Each row of the table is one of 15 crystals of two elements. The columns hold minimum optical phonon frequency, density and maximum zone-centre phonon frequency without LO shift, and these were computed in SIESTA with vdW-DF-C09.

```
crystal               min. optical phonon at Γ (cm⁻¹)  density (g/cm³)  max. phonon at Γ, no LO shift (cm⁻¹)
GeO2 (rutile)                                      89             5.99                                809.99
CuO (wurtzite)                                     66             5.95                                517.03
AlP (wurtzite)                                     95             2.30                                435.45
MoP (WC type)                                     410             7.34                                412.05
SiSn (Pmma)                                       -90             4.46                                410.15
Al3S4 (Fd-3m)                                     126             2.71                                399.43
TiS (NiAs type)                                   250             4.57                                359.46
ZnS (P6_3mc)                                       69             4.09                                343.60
AuCl (P4_2/ncm)                                    25             8.22                                340.96
MgCl2 (Pnnm)                                       91             2.47                                332.89
CaTe (NiAs type)                                   92             4.43                                262.91
NbTe2 (CdI2 type)                                 114             7.32                                258.49
Mg2Sn (antifluorite)                              193             3.59                                249.51
CoSe (NiAs type)                                  100             7.83                                231.57
InTe (I4/mcm)                                      12             6.38                                183.25
```

Put the density column next to the maximum zone-centre phonon frequency without LO shift column and no pattern appears. In this set there is no clear link between them. Compare GeO2 with CuO. With a density of 5.99 g/cm³ and 5.95 g/cm³, the two are close. With a maximum zone-centre phonon frequency without LO shift of 809.99 cm⁻¹ and 517.03 cm⁻¹, they are not. A negative value in this phonon table is not a real frequency. It is an imaginary one, and its presence tells us the structure is not stable in this form.